# Films with (001) faces, calculated ionisation energy, band gap and electron affinity

The table holds ionisation energy, band gap and electron affinity for 10 films with (001) faces. The values come from HSEsol calculations run in VASP 6.6.1. The geometries come from a prior relaxation with PBE.

```
crystal,crystal structure,film,ionisation energy (eV),band gap (eV),electron affinity (eV)
MgO(001),rock salt,17.0 Å,6.5,5.041,1.42
MgHf2O5(001),Cmcm,10.5 Å,6.6,4.962,1.65
ScInN2(001),–,"9 Å, In at the surface",4.5,1.208,3.31
TiO2(001),P4_2/mnm,8.9 Å,7.5,3.980,3.49
SiGeO4(001),P2_1/c,4.7 Å,9.5,5.992,3.50
SiGe(001),Pnma,"10.3 Å, H-capped",4.8,1.271,3.56
Si(001),diamond,"17.8 Å, H-capped",5.3,1.482,3.79
Ge5Sn(001),C2/m,"10.7 Å, H-capped",5.0,1.083,3.92
SiO2(001),P4_12_12,10.7 Å,9.4,5.353,4.04
ScAlN2(001),–,"9 Å, Al at the surface",6.0,1.507,4.54
```

Sorting by band gap gives no recognisable order in electron affinity. The largest electron affinity in the table belongs to ScAlN2(001) (4.54 eV), the smallest to MgO(001) (1.42 eV).